## Crystals that contain fluorine: mean nearest-neighbour distance and band gap

The table lists the mean nearest-neighbour distance and band gap of 16 crystals that contain fluorine. All values were calculated with r2SCAN in GPAW 26.7.0.

| crystal | structure | mean nearest-neighbour distance (Å) | band gap (eV) |
|---|---|---|---|
| BiF3 | ReO3 type | 2.2645 | 3.456 |
| BeF2 | P3_121 | 1.5598 | 9.284 |
| InF3 | ReO3 type | 2.0691 | 4.882 |
| CsF | P6_3/mmc | 2.9051 | 5.231 |
| CsBiF4 | R-3m | 2.4291 | 5.137 |
| YSeF | R-3m | 2.3375 | 3.012 |
| Cs2RbAgF6 | Fm-3m | 2.3889 | 0.000 |
| NbNF | Pmn2_1 | 1.9709 | 0.000 |
| Na2CuF4 | P2_1/c | 2.0224 | 1.577 |
| K3Mg2CdF9 | P-3m1 | 2.1771 | 6.269 |
| SrF2 | fluorite | 2.5102 | 7.576 |
| Cs3CdPb2F9 | P-3m1 | 2.5019 | 4.250 |
| AgHF2 | R-3m | 1.4684 | 1.969 |
| MgF2 | Pa-3 | 2.0188 | 8.000 |
| Rb2NaCoF6 | Fm-3m | 2.1720 | 0.000 |
| ZnCd2Br4F2 | P4/mmm | 2.3437 | 2.054 |

Across these crystals, the band gap and the mean nearest-neighbour distance varied without any clear relation to each other.

Whether every crystal in this data set can be made was not shown by these calculations. Some are known only on paper.